## Table of band gap and ionisation energy for films that contain yttrium

In this round I calculated band gap and ionisation energy for 15 films that contain yttrium using GPAW 26.7.0 with HSE06@PBE, and I list the values here. Before these calculations, the structures had been relaxed with PBE.

| crystal | crystal structure | film | band gap (eV) | ionisation energy (eV) |
|---|---|---|---|---|
| Y2HfO5(001) | Cmcm | 10.9 Å | 4.5 | 5.63 |
| YBiO3(11-20) | P3m1 | 7.5 Å | 3.8 | 5.25 |
| Y2O3(0001) | P-3m1 | 11.8 Å | 5.7 | 7.56 |
| YAl6In2N9(11-20) | – | 10 Å, Y at the surface | 2.5 | 4.80 |
| YNbO4(110) | C2/c | 14.4 Å | 5.5 | 6.66 |
| YAl3N4(010) | Cm | 6.6 Å | 3.1 | 5.23 |
| KYS2(11-20) | R-3m | 8.1 Å | 3.7 | 5.40 |
| NaYO2(11-20) | R-3m | 6.8 Å | 4.0 | 5.48 |
| Y2Te2O(11-20) | P-6m2 | 8.0 Å | 1.8 | 4.69 |
| Y2Al2SO5(11-20) | – | 11 Å, S at the surface | 4.6 | 8.23 |
| Y2Si2O7(110) | C2/m | 16.3 Å | 5.9 | 7.64 |
| YGa3O6(0001) | – | 9 Å, Y at the surface | 2.9 | 3.91 |
| Y2Se2S(11-20) | P-6m2 | 4.4 Å | 2.0 | 5.50 |
| LaYO3(11-20) | P3m1 | 7.6 Å | 4.3 | 5.37 |
| YAlO3(11-20) | – | 11 Å, O at the surface | 5.6 | 7.75 |

The band gap ranges from 1.8 eV for Y2Te2O(11-20) to 5.9 eV for Y2Si2O7(110). I see a general tendency for a larger band gap to go with a higher ionisation energy. The trend fails for YBiO3(11-20) and Y2Se2S(11-20). YBiO3(11-20) leads in band gap, 3.8 eV to 2.0 eV, and yet its ionisation energy of 5.25 eV is lower than the 5.50 eV of Y2Se2S(11-20). Another exception comes from Y2O3(0001) and Y2Al2SO5(11-20). Although Y2O3(0001) has the larger band gap of the two (5.7 eV versus 4.6 eV), its ionisation energy (7.56 eV) is lower than that of Y2Al2SO5(11-20) (8.23 eV).